**Poisson's ratio and shear modulus across a set of crystals of space group Fm-3m that contain oxygen**

Using VASP 6.6.1 with PBE, the Poisson's ratio and shear modulus were calculated for 16 crystals of space group Fm-3m that contain oxygen. The table below shows what came out.

| crystal | Poisson's ratio | shear modulus (GPa) |
|---|---|---|
| Rb2TaNbO6 | 0.2237 | 120 |
| BaCaTi2O6 | 0.2395 | 106 |
| CaV2O6 | 0.2589 | 106 |
| KLaTi2O6 | 0.2528 | 104 |
| Ba2HfTiO6 | 0.2390 | 102 |
| Sr2HfTiO6 | 0.2502 | 100 |
| KLaHf2O6 | 0.2614 | 96 |
| K2TaBiO6 | 0.2118 | 95 |
| BaCaZr2O6 | 0.2573 | 89 |
| Ba2NbRuO6 | 0.2793 | 86 |
| KLaZr2O6 | 0.2707 | 86 |
| BaCaRu2O6 | 0.2894 | 78 |
| Ba2ZrPbO6 | 0.2551 | 74 |
| HfTiPb2O6 | 0.3210 | 69 |
| BaNb2PbO6 | 0.3420 | 61 |
| Ba2LaSbO6 | 0.3055 | 53 |

Among these crystals, the shear modulus is highest for Rb2TaNbO6, where it reaches 120 GPa. It is lowest for Ba2LaSbO6, at 53 GPa. There is a tendency in the table: where the Poisson's ratio is higher, the shear modulus is usually lower. It is a tendency, not a strict law, so some crystals may not follow it. One exception is given by CaV2O6 and K2TaBiO6, with values of Poisson's ratio of 0.2589 and 0.2118 and values of shear modulus of 106 GPa and 95 GPa. Here the crystal with the higher Poisson's ratio, CaV2O6, has the higher shear modulus. Look at the series KLaTi2O6 104 GPa, KLaZr2O6 86 GPa, KLaHf2O6 96 GPa. The crystals share all elements but one, and that one moves down a group. The shear modulus changes along the way, but not always in the same direction.